# Table of band gap and transverse speed of sound for crystals that contain lithium

The table listed the band gap and transverse speed of sound of 6 crystals that contain lithium, calculated with AM05 in Quantum ESPRESSO 7.5.

| crystal | band gap (eV) | transverse speed of sound (km/s) |
|---|---|---|
| CaLiP (P-62m) | 1.3 | 4.335 |
| Li2AlPt (F-43m) | 0.0 | 2.369 |
| LiScRhSb (F-43m) | 1.0 | 2.967 |
| LiPt (CsCl type) | 0.0 | 2.019 |
| LiYRhSb (F-43m) | 0.8 | 2.745 |
| Li2AlPd (F-43m) | 0.0 | 2.744 |

CaLiP showed the highest transverse speed of sound in the table (4.335 km/s), while the lowest transverse speed of sound, 2.019 km/s, was found for LiPt. The table showed a tendency for crystals of larger band gap to have a higher transverse speed of sound.